## Minimum direct gap and electron affinity of films with (110) faces

Below are 17 films with (110) faces with their minimum direct gap and electron affinity, each calculated with PBEsol using SIESTA. Before these calculations, each structure was relaxed with r2SCAN.

\begin{tabular}{lrrrr}
\hline
crystal & crystal structure & film & minimum direct gap (eV) & electron affinity (eV) \\
\hline
K2NaAlF6(110) & Fm-3m & 8.6 Å & 5.656 & 1.7 \\
ZrSiO4(110) & I4\_1/amd & 9.4 Å & 4.258 & 3.7 \\
AlN(110) & zinc blende & 12.4 Å & 2.850 & 2.9 \\
Cs2PtH3F3(110) & Fmm2 & 9.3 Å & 2.367 & 2.9 \\
BaO2(110) & I4/mmm & 10.7 Å & 2.363 & 0.4 \\
LaSO(110) & Cmce & 8.0 Å & 2.060 & 1.6 \\
WSnO4(110) & I4\_1md & 9.5 Å & 2.044 & 4.1 \\
SnC(110) & zinc blende & 8.9 Å, H-capped & 1.919 & 2.7 \\
MgZn4O5(110) & I4/mmm & 6.4 Å & 1.863 & 3.4 \\
SiC(110) & zinc blende & 15.4 Å, H-capped & 1.582 & 3.5 \\
InAgSe2(110) & I-42d & 6.6 Å & 1.518 & 4.1 \\
AlGa2As3(110) & Cmc2\_1 & 11.8 Å & 1.506 & 3.7 \\
Cd3TeSe2(110) & Cmc2\_1 & 13.0 Å & 1.309 & 4.3 \\
HgCdTe2(110) & Pmc2\_1 & 11.9 Å & 0.952 & 4.1 \\
Ge(110) & Ia-3 & 7.4 Å, H-capped & 0.692 & 3.7 \\
Si(110) & Ia-3 & 9.3 Å, H-capped & 0.576 & 3.9 \\
AlAs(110) & zinc blende & 6.0 Å & 0.502 & 5.0 \\
\hline
\end{tabular}

The electron affinity tends to be smaller where the minimum direct gap is larger. One exception: ZrSiO4(110) has a larger minimum direct gap than SnC(110) (4.258 eV against 1.919 eV), while its electron affinity is larger (3.7 eV against 2.7 eV). The minimum direct gap is largest for K2NaAlF6(110) (5.656 eV) and smallest for AlAs(110) (0.502 eV).